# Calculated maximum atomic spin moment and gap between filled and empty levels across point defects in crystals that contain silicon

For 12 point defects in crystals that contain silicon, the table gives the maximum atomic spin moment and gap between filled and empty levels that SIESTA yields at the revPBE level. The crystal structures stem from an earlier PBEsol relaxation.

| crystal | crystal structure | defect | max. spin moment of an atom (μB) | gap between filled and empty levels (eV) |
|---|---|---|---|---|
| SiO2 | P4_12_12 | Cu interstitial, cell of 25 atoms | 0.48 | 0.00 |
| Ca3SiO5 | R3m | Ca vacancy (site 1 of 3), cell of 26 atoms | 0.51 | 0.00 |
| SiGe2Sn3N8 | Pm | In-doped, cell of 28 atoms | 0.24 | 0.00 |
| SiSn | P3m1 | Si vacancy (site 2 of 3), cell of 23 atoms | 0.00 | 0.00 |
| Mg2SiGeO6 | R3 | Mg-on-Ge antisite, cell of 40 atoms | 0.18 | 0.00 |
| ZrHfSiGeO8 | I-4 | Hf vacancy, cell of 47 atoms | 0.49 | 0.02 |
| Si5GeN8 | I-4 | N vacancy (next to 3 Si), cell of 27 atoms | 0.29 | 0.06 |
| Si3N4 | P6_3/m | C-doped, cell of 28 atoms | 0.54 | 0.46 |
| Si2GeN4 | Pm | C-doped, cell of 28 atoms | 0.70 | 0.54 |
| Si2SnO6 | C2 | N-doped, cell of 36 atoms | 0.65 | 0.66 |
| Hf2SiGeO8 | I-4 | Nb-doped, cell of 24 atoms | 0.80 | 0.82 |
| Si2N2O | Cmc2_1 | P-doped, cell of 30 atoms | 0.78 | 1.18 |

Crystals with a larger gap between filled and empty levels mostly have a larger maximum atomic spin moment as well. One exception involves the N vacancy in Si5GeN8 and the Ca vacancy in Ca3SiO5. The gap between filled and empty levels of the N vacancy in Si5GeN8 is larger (0.06 eV against 0.00 eV), but its maximum atomic spin moment is smaller (0.29 μB against 0.51 μB).